# Band gaps across crystals that contain phosphorus

What follows is a table of 10 crystals that contain phosphorus. The band gaps in it were calculated at the PBEsol level with CP2K. The crystal structures were relaxed beforehand with r2SCAN, not with the method used for these values. Keep in mind that the mean atomic mass comes from the formula, not from the calculations.

```
crystal	structure	mean atomic mass (u)	band gap (eV)
TaNbP2	Cm	83.95	0.00
Al8P3N5	P3m1	23.68	0.00
CuP2	P2_1/c	41.83	0.75
Na3P	ReO3 type	24.99	0.42
TaNbMoP3	Amm2	77.12	0.00
ScPb2PO6	P4/mmm	58.63	0.48
Ga3In2P5	R3m	59.37	0.69
Mg3Pd3P4	P-43m	51.61	0.00
Ba2VPN4	P4mm	51.58	0.00
Al2In3As3P2	R3m	68.51	0.55
```

In this table I can't see any clear relation between mean atomic mass and band gap.